The energy above the bulk and band gap of 6 sheets that contain selenium were calculated with PBEsol+D3 by means of GPAW. The values are reported in the table below.

```
crystal            form  energy above the bulk (J/m²)  band gap (eV)
Al2SeS         4 layers                           0.3            1.3
Ga2TeSe    single layer                           0.3            1.3
SnSeS          3 layers                           0.4            0.7
SnSe2          2 layers                           0.4            0.6
GaTlTeSe       2 layers                           0.5            0.4
BiSbTe2Se      2 layers                           0.6            0.4
```

The energy above the bulk tends to be lower where the band gap is larger.